# Screening crystals of space group P2/m by volume per atom and density

This screening covered 11 crystals of space group P2/m. Their volume per atom and density were computed with PBEsol in VASP and are collected in the table. The mean atomic mass is not a calculated result. It follows directly from the chemical formula.

| crystal | volume per atom (Å³) | mean atomic mass (u) | density (g/cm³) |
|---|---|---|---|
| HfTiCr2N4 | 9.4 | 48.30 | 8.536 |
| Mn3Ni2Pd | 12.8 | 64.77 | 8.431 |
| Pb6TeSe2S3 | 28.0 | 135.41 | 8.041 |
| BiVO4 | 12.7 | 53.99 | 7.071 |
| NiReS4 | 14.9 | 62.19 | 6.918 |
| GaInCu2O4 | 12.3 | 46.95 | 6.349 |
| Sn6TeSe2S3 | 25.9 | 91.17 | 5.848 |
| Ti3TaAl6Ni2 | 14.6 | 50.32 | 5.731 |
| Al6CoNiCu4 | 13.0 | 44.48 | 5.678 |
| ZrSiGe2O8 | 9.8 | 32.71 | 5.523 |
| Ge6TeSe2S3 | 21.1 | 68.13 | 5.372 |

Where the mean atomic mass is higher, the volume per atom is usually larger too. The rule does not hold for every pair. Although HfTiCr2N4 has the higher mean atomic mass (48.30 u, compared with 44.48 u for Al6CoNiCu4), its volume per atom of 9.4 Å³ is smaller than the 13.0 Å³ of Al6CoNiCu4.

Of all the crystals in the table, Pb6TeSe2S3 has the largest volume per atom (28.0 Å³) and HfTiCr2N4 has the smallest volume per atom (9.4 Å³). If we split the table into crystals that contain selenium and those that do not, the 3 in the first group have a mean volume per atom of 25.0 Å³ and the rest a mean of 12.4 Å³. The volume per atom grows steadily as we move down the group in Ge6TeSe2S3 21.1 Å³, Sn6TeSe2S3 25.9 Å³, Pb6TeSe2S3 28.0 Å³.